This table covers 8 films with (110) faces that contain copper. Its columns give the surface energy and mean nearest-neighbour distance. The numbers come from SevenNet-l3i5 calculations run in SevenNet 0.13.0.

| crystal | crystal structure | film | surface energy (J/m²) | mean nearest-neighbour distance (Å) |
|---|---|---|---|---|
| AlCu(110) | P4/mmm | 18.0 Å | 1.19 | 2.59 |
| NiCuSe2S2(110) | P2/m | 8.7 Å | 0.13 | 2.27 |
| TiAlCoCu(110) | Pmm2 | 8.7 Å | 1.37 | 2.43 |
| HfTiCuRu(110) | P4mm | 8.8 Å | 1.46 | 2.60 |
| AlCoCu(110) | half-Heusler | 3.9 Å | 1.24 | 2.42 |
| Fe2CoCu(110) | Pmmm | 6.2 Å | 2.16 | 2.42 |
| InCuSe2(110) | I-42d | 8.3 Å | 0.31 | 2.44 |
| LaInCu2(110) | Heusler | 7.2 Å | 0.77 | 2.85 |

Which crystal has the largest mean nearest-neighbour distance? The answer is LaInCu2(110), with 2.85 Å. The smallest mean nearest-neighbour distance is found for NiCuSe2S2(110), with 2.27 Å. The surface energy and the mean nearest-neighbour distance do not follow each other in any clear way. Knowing one does not tell you the other in this table.